# Results for crystals of space group R-3m: formation energy and density of states near the Fermi level

The table below lists formation energy and density of states near the Fermi level for 9 crystals of space group R-3m, all calculated with PBEsol in GPAW.

```
crystal   formation energy (eV/atom)  DOS within 0.2 eV of the Fermi level (states/eV per atom)
NbSnO4                       -2.0566                                                        0.3
Zr2CN                        -1.4977                                                        0.3
Cd2SeS                       -0.5040                                                        0.2
FeCoS2                       -0.1926                                                        0.9
TiPtN2                       -0.1723                                                        0.6
NaAu4Bi2                     -0.0637                                                        0.3
NiIr                          0.0341                                                        1.5
CoRh                          0.0929                                                        1.5
CoRuMo4                       0.7121                                                        1.4
```

The highest formation energy in the table belongs to CoRuMo4 (0.7121 eV/atom), the lowest to NbSnO4 (-2.0566 eV/atom). If you compare crystals two at a time, the one with the higher density of states near the Fermi level mostly also has the higher formation energy. The tendency does not hold for NbSnO4 compared with Cd2SeS. Although the density of states near the Fermi level of NbSnO4 is higher, at 0.3 states/eV per atom against 0.2 states/eV per atom, its formation energy of -2.0566 eV/atom is lower than the -0.5040 eV/atom of Cd2SeS. A further counterexample: FeCoS2 has a higher density of states near the Fermi level than NaAu4Bi2, 0.9 states/eV per atom compared with 0.3 states/eV per atom, and still its formation energy (-0.1926 eV/atom) is lower than that of NaAu4Bi2 (-0.0637 eV/atom). The 3 crystals that contain cobalt have a mean formation energy of 0.2041 eV/atom, and the others one of -0.7100 eV/atom.